The table below collects the lattice parameter a, elastic constant C12 and transverse speed of sound of 7 crystals with the half-Heusler structure, all of them calculated with PET-OMat-S in UPET 0.3.1.

```
crystal  a (Å)  C12 (GPa)  transverse speed of sound (km/s)
GaInPt   6.274      70.65                             1.448
ZrCoP    5.691     103.74                             3.644
FeNiSb   5.868      97.02                             1.887
TaNiSi   5.657     155.80                             2.575
PdRuGe   5.800     161.82                             2.372
BaSrSn   8.249      10.47                             1.668
BaSrSi   7.839       8.17                             1.874
```

- Comparing the transverse speed of sound with the lattice parameter a, one finds that a higher transverse speed of sound goes with a smaller lattice parameter a in most of the table.
- Compare ZrCoP and TaNiSi. Although the transverse speed of sound of ZrCoP is higher (3.644 km/s against 2.575 km/s), its lattice parameter a (5.691 Å) is larger than the 5.657 Å of TaNiSi.
- FeNiSb, with a transverse speed of sound of 1.887 km/s, and BaSrSi, with 1.874 km/s, are hardly to be told apart by this measure, but their lattice parameters a, 5.868 Å and 7.839 Å, are clearly different.
- The transverse speeds of sound range from 1.448 km/s for GaInPt up to 3.644 km/s for ZrCoP.